I used MACE 0.3.16 with MACE-MPA-0+D3(BJ) to calculate the density, mean nearest-neighbour distance and lattice parameter c for 6 crystals of space group I4/mmm that contain chlorine. The table gives the values I obtained.

| crystal | density (g/cm³) | mean nearest-neighbour distance (Å) | c (Å) |
|---|---|---|---|
| HgCl | 6.93 | 2.47 | 11.067 |
| CsAuCl3 | 4.78 | 2.63 | 10.992 |
| Cs2Pb2Br5Cl | 4.51 | 3.17 | 11.590 |
| Cs2Pb2BrCl5 | 4.14 | 3.09 | 11.658 |
| SnCl4 | 3.24 | 2.43 | 9.892 |
| Na4BrCl3 | 2.53 | 2.80 | 11.329 |

- Of all the crystals in the table, Cs2Pb2BrCl5 has the largest lattice parameter c (11.658 Å) and SnCl4 the smallest (9.892 Å).
- Crystals with a larger mean nearest-neighbour distance mostly have a larger lattice parameter c as well, though this is a tendency and not a strict rule.
- I noticed at least one case that does not fit. With 2.63 Å, the mean nearest-neighbour distance of CsAuCl3 is larger than the 2.47 Å of HgCl, but the lattice parameter c of CsAuCl3 is smaller, at 10.992 Å against 11.067 Å.
- Averaged over the 3 crystals that contain bromine, the lattice parameter c is 11.526 Å. For the remaining crystals the average is 10.650 Å.